In UPET, with PET-OMat-S, the mean nearest-neighbour distance and surface energy were calculated for 16 films with (100) faces that contain tin, and the table reports the results.

| crystal | crystal structure | film | mean nearest-neighbour distance (Å) | surface energy (J/m²) |
|---|---|---|---|---|
| VSnO4(100) | Cmmm | 9.7 Å | 1.9411 | 1.19 |
| Si4Ge2SnC3(100) | I-4m2 | 3.5 Å | 1.9673 | 0.78 |
| WSnO4(100) | Cmmm | 10.2 Å | 1.9727 | 1.92 |
| Ni3Sn(100) | Pmmn | 4.2 Å | 2.5263 | 1.33 |
| CoAgSn2(100) | Pmn2_1 | 7.8 Å | 2.6150 | 0.41 |
| Si2Sn(100) | I4/mmm | 5.0 Å | 2.6450 | 0.33 |
| NiAg2Sn(100) | P4/nmm | 8.4 Å | 2.6715 | 0.83 |
| ZrCuSn2(100) | P4/nmm | 4.1 Å | 2.6989 | 0.91 |
| CuAgAu2Sn2(100) | Immm | 8.0 Å | 2.7161 | 0.67 |
| PdPtSn8(100) | C222 | 12.9 Å | 2.7482 | 0.63 |
| AgAuPdSn(100) | Pmn2_1 | 7.0 Å | 2.8579 | 0.64 |
| BaAu2Sn2(100) | P4/nmm | 9.5 Å | 2.9199 | 0.53 |
| GaSn2Pb2(100) | P2/c | 12.2 Å | 2.9325 | 0.31 |
| GeSn4Te5(100) | I4 | 14.7 Å | 2.9467 | 0.20 |
| Sn(100) | I4_1/amd | 11.9 Å | 3.0211 | 0.37 |
| InSnBi(100) | I4mm | 5.4 Å | 3.1961 | 0.27 |

In general, a higher surface energy goes with a smaller mean nearest-neighbour distance in this table. Compare AgAuPdSn(100) and Si2Sn(100). Although the surface energy of AgAuPdSn(100) is higher (0.64 J/m² against 0.33 J/m²), its mean nearest-neighbour distance (2.8579 Å) is larger than the 2.6450 Å of Si2Sn(100). The highest surface energy in the table belongs to WSnO4(100) (1.92 J/m²), the lowest to GeSn4Te5(100) (0.20 J/m²).